All values in this table were calculated with MACE-MPA-0, using MACE. It covers the mean nearest-neighbour distance and surface energy of 10 films that contain titanium.

| crystal | crystal structure | film | mean nearest-neighbour distance (Å) | surface energy (J/m²) |
|---|---|---|---|---|
| Ti3WC4(11-20) | R-3m | 6.1 Å | 2.054 | 3.117 |
| TiWN2(11-20) | P-6m2 | 4.3 Å | 2.006 | 2.157 |
| ZrTiNbN3(11-20) | P3m1 | 7.7 Å | 2.091 | 2.091 |
| HfTiC2(110) | P4/mmm | 6.7 Å | 2.203 | 2.047 |
| HfTiC(100) | Cmmm | 3.5 Å | 2.143 | 2.000 |
| TiSi2(010) | Immm | 11.9 Å | 2.587 | 1.929 |
| Ti3Al(0001) | P6_3/mmc | 11.5 Å | 2.774 | 1.748 |
| TiNbGe4(110) | F222 | 4.3 Å | 2.619 | 1.364 |
| TiIrO4(010) | Cmmm | 13.0 Å | 1.960 | 0.567 |
| TiVO4(100) | Cmmm | 9.7 Å | 1.893 | 0.481 |

The upper end of the mean nearest-neighbour distance range was 2.774 Å, for Ti3Al(0001). The lower end was 1.893 Å, for TiVO4(100). The data showed no consistent trend between the surface energy and the mean nearest-neighbour distance.